Density and lattice parameter a in a set of crystals with the fcc structure

To get a feel for how such data can be read, we start from a table of 6 crystals with the fcc structure. Their density and lattice parameter a were calculated with PBEsol+D3 in Quantum ESPRESSO.

| crystal | density (g/cm³) | a (Å) |
|---|---|---|
| Ir | 23.10 | 3.8097 |
| Pt | 22.02 | 3.8891 |
| Hf | 14.10 | 4.3811 |
| Pb | 11.81 | 4.8842 |
| Nb | 8.75 | 4.1316 |
| Sb | 7.90 | 4.6786 |

There is a clear inverse trend between the density and the lattice parameter a. On the whole, the crystals with a higher density show a smaller lattice parameter a. We should not expect the rule to hold for every pair. For Hf and Nb, the density values are 14.10 g/cm³ and 8.75 g/cm³, so Hf has the higher one, but the lattice parameter a values are 4.3811 Å and 4.1316 Å, and the lattice parameter a of Hf is larger. Of all the crystals listed, Pb has the largest lattice parameter a (4.8842 Å) and Ir the smallest (3.8097 Å).